# Computed volume per atom and lattice parameter c across crystals of the WC type

The table lists volume per atom and lattice parameter c for 17 crystals of the WC type. All values were obtained from PBEsol calculations in GPAW 26.7.0.

<table>
<tr><th>crystal</th><th>volume per atom (Å³)</th><th>c (Å)</th></tr>
<tr><td>TiN</td><td>9.582</td><td>2.6788</td></tr>
<tr><td>GaN</td><td>10.102</td><td>2.6703</td></tr>
<tr><td>BP</td><td>10.203</td><td>2.6627</td></tr>
<tr><td>FeRu</td><td>11.797</td><td>4.0250</td></tr>
<tr><td>VMn</td><td>12.018</td><td>4.3167</td></tr>
<tr><td>NiMo</td><td>12.974</td><td>4.2435</td></tr>
<tr><td>AlCu</td><td>13.344</td><td>4.0400</td></tr>
<tr><td>VAl</td><td>14.199</td><td>4.3807</td></tr>
<tr><td>RhMo</td><td>14.345</td><td>4.4066</td></tr>
<tr><td>NbCu</td><td>14.829</td><td>4.6083</td></tr>
<tr><td>TaCu</td><td>15.041</td><td>4.5539</td></tr>
<tr><td>MoAs</td><td>15.843</td><td>3.3220</td></tr>
<tr><td>HfS</td><td>16.710</td><td>3.4150</td></tr>
<tr><td>InPd</td><td>17.756</td><td>4.1884</td></tr>
<tr><td>HfAl</td><td>19.095</td><td>4.8217</td></tr>
<tr><td>ZrTi</td><td>19.603</td><td>4.8565</td></tr>
<tr><td>CdHg</td><td>21.975</td><td>4.5618</td></tr>
</table>

Across the set, volume per atom spans 9.582 Å³ (TiN) to 21.975 Å³ (CdHg). A larger lattice parameter c mostly goes with a larger volume per atom, though not in every case. This does not hold for VMn and MoAs: VMn has the larger lattice parameter c (4.3167 Å against 3.3220 Å), but its volume per atom is smaller (12.018 Å³ against 15.843 Å³). The lattice parameter c barely separates TaCu (4.5539 Å) from CdHg (4.5618 Å), whereas the volume per atom does (15.041 Å³ versus 21.975 Å³).